Crystals that contain zirconium, formation energy and volume per atom from calculation

For 7 crystals that contain zirconium, formation energy and volume per atom were computed at the PET-MAD-S 1.6 level using UPET 0.3.1 and are summarized in the table.

| crystal | formation energy (eV/atom) | volume per atom (Å³) |
|---|---|---|
| Zr2Si3Ge3C2 (R3m) | 0.1698 | 18.2 |
| ZrVSi2 (Pmc2_1) | -0.5938 | 15.4 |
| ZrTaSi2 (P2_1/m) | -0.7278 | 16.2 |
| Zr5GaSn3 (P6_3/mcm) | -0.7402 | 21.5 |
| ZrTa2C3 (I4/mmm) | -0.8363 | 11.7 |
| Zr3Hf2Si2N3 (Immm) | -1.1482 | 14.9 |
| Zr2HfTiN4 (Cccm) | -1.9399 | 11.4 |

In most cases the formation energy is higher where the volume per atom is larger. Zr5GaSn3 deviates from this trend: its volume per atom (21.5 Å³) exceeds that of ZrVSi2 (15.4 Å³), yet its formation energy (-0.7402 eV/atom) is lower than that of ZrVSi2 (-0.5938 eV/atom). Zr5GaSn3 has the largest volume per atom in the table (21.5 Å³), and Zr2HfTiN4 has the smallest volume per atom (11.4 Å³).